This section reports maximum atomic spin moment, density of states near the Fermi level and work function of 7 films that contain iron, computed with RPBE in GPAW. The calculations were performed on structures previously relaxed with PBEsol.

\begin{tabular}{lrrrrr}
\hline
crystal & crystal structure & film & max. spin moment of an atom (μB) & DOS within 0.2 eV of the Fermi level (states/eV per atom) & work function (eV) \\
\hline
FePd(110) & P4/mmm & 9.4 Å & 3.08 & 0.9 & 4.39 \\
Al2Fe5B3(001) & – & 7 Å, Al at the surface & 1.76 & 0.6 & 3.88 \\
KFe2As2(101) & I4/mmm & 7.1 Å & 2.11 & 0.7 & 3.86 \\
FeCoPt(100) & Imm2 & 3.9 Å & 2.95 & 1.2 & 4.43 \\
Mn2FeCuPd2Si2(110) & – & 8 Å, Cu at the surface & 3.86 & 0.5 & 4.45 \\
FeB(001) & – & 7 Å, B at the surface & 1.71 & 0.8 & 4.84 \\
AlFeCo2(110) & – & 8 Å, Fe at the surface & 2.80 & 0.8 & 4.80 \\
\hline
\end{tabular}

In this table the maximum atomic spin moment is largest for Mn2FeCuPd2Si2(110) and smallest for FeB(001), with values of 3.86 μB and 1.71 μB. No clear dependence of the density of states near the Fermi level on the maximum atomic spin moment can be read from the table.